# Band gap, electron affinity and ionisation energy of films with (110) faces that contain oxygen

This table covers 6 films with (110) faces that contain oxygen. It shows the band gap, electron affinity and ionisation energy of each. The values were computed with HSE06, using VASP 6.6.1. All structures had been relaxed with PBEsol before this step.

| crystal | crystal structure | film | band gap (eV) | electron affinity (eV) | ionisation energy (eV) |
|---|---|---|---|---|---|
| NaHO(110) | P2_1/m | 9.4 Å | 4.265 | 1.2 | 5.51 |
| Si3SeO5(110) | – | 11 Å, Se at the surface | 3.712 | 3.5 | 7.21 |
| TiO2(110) | I4_1/amd | 6.7 Å | 3.687 | 3.8 | 7.50 |
| Si3SO5(110) | – | 11 Å, S at the surface | 4.313 | 3.6 | 7.89 |
| LuVO4(110) | I4_1/amd | 9.9 Å | 4.213 | 4.6 | 8.77 |
| SiGeO4(110) | I4_1md | 4.3 Å | 5.014 | 4.9 | 9.95 |

Crystals with a higher ionisation energy mostly have a larger electron affinity as well. This is a tendency, not a strict rule. An exception: Si3SO5(110) has an ionisation energy of 7.89 eV, above the 7.50 eV of TiO2(110). Its electron affinity, 3.6 eV, is smaller than the 3.8 eV of TiO2(110). The highest ionisation energy belongs to SiGeO4(110), with 9.95 eV. The lowest belongs to NaHO(110), with 5.51 eV.